The values of minimum direct gap, effective electron mass and mean nearest-neighbour distance shown here for 12 crystals of three elements come from LDA calculations carried out in VASP. No calculation is needed for the mean atomic mass, which is fixed by the chemical formula.

\begin{tabular}{lrrrrr}
\hline
crystal & structure & minimum direct gap (eV) & mean atomic mass (u) & electron mass (mₑ) & mean nearest-neighbour distance (Å) \\
\hline
Al6Sb5As & P3m1 & 0.4 & 70.47 & 0.119 & 2.60 \\
GaAl3As4 & Cm & 1.0 & 56.29 & 0.133 & 2.44 \\
GaPO4 & C222\_1 & 4.6 & 27.45 & 0.512 & 1.58 \\
LaAlO3 & cubic perovskite & 3.5 & 42.78 & 0.516 & 2.03 \\
CaMg3O8 & R-3 & 3.4 & 20.08 & 1.592 & 1.68 \\
Si3Ge3N8 & R3 & 3.3 & 29.59 & 0.410 & 1.76 \\
Ga7AsP6 & R3m & 1.3 & 53.49 & 0.305 & 2.34 \\
Na2Ca3Te4 & P-43m & 2.9 & 75.18 & 0.310 & 3.01 \\
Y2CdSe4 & spinel & 0.4 & 86.59 & 0.131 & 2.67 \\
Si3Ge3N8 & P-6 & 3.4 & 29.59 & 0.383 & 1.76 \\
Ga6As5P & P3m1 & 0.7 & 68.66 & 0.045 & 2.40 \\
BiSeBr & Pnma & 1.5 & 122.62 & 0.259 & 2.84 \\
\hline
\end{tabular}

Na2Ca3Te4 has the largest mean nearest-neighbour distance in the table, at 3.01 Å, while GaPO4 has the smallest mean nearest-neighbour distance, at 1.58 Å. Crystals with a larger mean nearest-neighbour distance mostly show a higher mean atomic mass as well, with some exceptions. One exception is GaAl3As4 against Ga6As5P: GaAl3As4 has the larger mean nearest-neighbour distance (2.44 Å against 2.40 Å), yet its mean atomic mass is lower, at 56.29 u compared with 68.66 u.